# Crystals of space group Cm: band gap and Young's modulus

For 11 crystals of space group Cm we list here the band gap and Young's modulus, which were obtained from calculations with PBE+D3(BJ), carried out in the unnamed plane-wave code. It is well established that PBE+D3(BJ) tends to give band gaps smaller than those found by measurement.

```json
[
  {"crystal": "NbWSe2S2", "band gap (eV)": 0.00, "Young's modulus (GPa)": 101.6},
  {"crystal": "GaIn3Se4", "band gap (eV)": 0.32, "Young's modulus (GPa)": 39.1},
  {"crystal": "SiGeP2", "band gap (eV)": 0.35, "Young's modulus (GPa)": 77.8},
  {"crystal": "Zr2HfSe2S4", "band gap (eV)": 0.47, "Young's modulus (GPa)": 65.5},
  {"crystal": "In6TeSe3S2", "band gap (eV)": 0.48, "Young's modulus (GPa)": 36.3},
  {"crystal": "ZrHf2Se2S4", "band gap (eV)": 0.54, "Young's modulus (GPa)": 65.6},
  {"crystal": "Ga2SbBr", "band gap (eV)": 0.63, "Young's modulus (GPa)": 26.3},
  {"crystal": "Nb2Br7Cl", "band gap (eV)": 0.79, "Young's modulus (GPa)": 21.9},
  {"crystal": "Nb2Br5Cl3", "band gap (eV)": 0.80, "Young's modulus (GPa)": 21.0},
  {"crystal": "Cd3Br5Cl", "band gap (eV)": 2.75, "Young's modulus (GPa)": 23.5},
  {"crystal": "Be2IBr3", "band gap (eV)": 4.87, "Young's modulus (GPa)": 14.7}
]
```

Of the crystals listed, NbWSe2S2 has the highest Young's modulus, 101.6 GPa, and Be2IBr3 the lowest, at 14.7 GPa. Comparing the Young's modulus with the band gap, one finds that a higher Young's modulus goes with a smaller band gap in most of the table. A departure from this tendency is seen for ZrHf2Se2S4 and GaIn3Se4. Of the two, ZrHf2Se2S4 has the higher Young's modulus, 65.6 GPa compared with 39.1 GPa, whereas its band gap, 0.54 eV, is larger than the 0.32 eV of GaIn3Se4. A mean Young's modulus of 21.5 GPa is found for the 5 crystals that contain bromine, and of 64.3 GPa for the rest.